### Results for point defects in crystals that contain manganese, maximum atomic spin moment and maximum gap near the Fermi level

I calculated the maximum atomic spin moment and maximum gap near the Fermi level of 6 point defects in crystals that contain manganese with PBE+U in SIESTA. The results are in the table. The geometries come from a prior relaxation with PBE.

\begin{tabular}{lrrrr}
\hline
crystal & crystal structure & defect & max. spin moment of an atom (μB) & max. gap near the Fermi level (eV) \\
\hline
MnZnF4 & Cmmm & Mn vacancy, cell of 23 atoms & 4.7 & 2.29 \\
LiMnF3 & P6\_322 & F interstitial, cell of 31 atoms & 4.7 & 3.24 \\
LiNbMnO4 & P4\_322 & F-doped, cell of 28 atoms & 4.6 & 2.49 \\
SrMn2O4 & I4\_1/a & Zn-doped, cell of 28 atoms & 3.8 & 2.21 \\
Mn3Zn2O8 & P6\_3mc & Al-doped, cell of 26 atoms & 3.3 & 0.82 \\
Ti3MnO8 & P6\_3mc & Sn-doped, cell of 24 atoms & 3.2 & 2.18 \\
\hline
\end{tabular}

The maximum gap near the Fermi level ranges from 0.82 eV for Al-doped Mn3Zn2O8 to 3.24 eV for the F interstitial in LiMnF3. There is a tendency for the maximum gap near the Fermi level to be larger in crystals whose maximum atomic spin moment is larger. Not every pair follows the tendency. The Mn vacancy in MnZnF4 has a larger maximum atomic spin moment than F-doped LiNbMnO4 (4.7 μB against 4.6 μB), yet its maximum gap near the Fermi level of 2.29 eV is smaller than the 2.49 eV of F-doped LiNbMnO4.